I calculated effective hole mass and heat capacity at 300 K for 13 crystals that contain barium with PBEsol, using VASP. The results are collected in the table below. The column with the mean atomic mass comes from the formulas, not from the calculations.

| crystal | structure | hole mass (mₑ) | mean atomic mass (u) | isobaric heat capacity at 300 K (J/(K·mol of atoms)) |
|---|---|---|---|---|
| Ba4TeS3 | Pm-3m | 0.4 | 96.6 | 24.9 |
| BaSrMg4Sb4 | C2/m | 0.2 | 80.9 | 24.2 |
| BaSr3F8 | Pm-3m | 2.8 | 46.0 | 23.5 |
| BaSr3O4 | Pm-3m | 0.8 | 58.0 | 23.4 |
| BaSrCu4O4 | I-4m2 | 1.3 | 54.3 | 21.8 |
| BaCu2O2 | I4_1/amd | 0.8 | 59.3 | 21.6 |
| Ba2NbAlO6 | Fm-3m | 1.1 | 49.1 | 20.0 |
| BaMo2PbO8 | I-4 | 2.5 | 55.4 | 20.0 |
| Ba2SrAl3Ge3H3 | R3 | 1.0 | 55.3 | 19.1 |
| Ba3Al3Si2GeH3 | R3 | 1.7 | 52.1 | 18.8 |
| Ba2SrAl3Si3H3 | R3 | 1.2 | 44.2 | 18.6 |
| BaSr2Al3Si3H3 | R3 | 0.8 | 40.1 | 18.5 |
| BaH2 | Pnma | 1.0 | 46.4 | 15.4 |

In most cases I see a higher heat capacity at 300 K go along with a higher mean atomic mass. This does not hold for Ba2SrAl3Ge3H3 and BaSr3F8. Although Ba2SrAl3Ge3H3 has the higher mean atomic mass (55.3 u against 46.0 u), its heat capacity at 300 K of 19.1 J/(K·mol of atoms) is lower than that of BaSr3F8, 23.5 J/(K·mol of atoms).